The electron affinity, minimum direct gap and ionisation energy of films that contain silicon

The following table contains the electron affinity, minimum direct gap and ionisation energy of 8 films that contain silicon. These values were obtained by calculation with PBE+D3(BJ), run in CP2K.

\begin{tabular}{lrrrrr}
\hline
crystal & crystal structure & film & electron affinity (eV) & minimum direct gap (eV) & ionisation energy (eV) \\
\hline
SiC(10-10) & wurtzite & 21.4 Å, H-capped & 2.32 & 2.93 & 4.785 \\
Si2GeC(11-20) & R3m & 3.5 Å & 4.05 & 1.07 & 4.886 \\
Si3N4(0001) & P6\_3/m & 5.9 Å & 3.84 & 2.59 & 6.373 \\
SiO2(110) & rutile & 11.9 Å & 4.27 & 3.83 & 8.101 \\
Ga2SiGeO7(010) & Cm & 12.2 Å & 5.40 & 2.13 & 7.382 \\
CdSiAs2(11-20) & R3m & 8.2 Å & 4.39 & 0.54 & 4.731 \\
In2Si2O7(110) & C2/m & 10.3 Å & 5.32 & 2.24 & 7.391 \\
SiGeC(010) & Imm2 & 3.4 Å & 3.62 & 0.35 & 3.856 \\
\hline
\end{tabular}

On the whole, where the minimum direct gap was larger, the ionisation energy was higher too. This tendency did not hold for SiC(10-10) and Ga2SiGeO7(010). Although SiC(10-10) had the larger minimum direct gap (2.93 eV against 2.13 eV), its ionisation energy of 4.785 eV was lower than the 7.382 eV of Ga2SiGeO7(010). Of the crystals in the table, SiO2(110) had the largest minimum direct gap, at 3.83 eV, and SiGeC(010) the smallest, at 0.35 eV.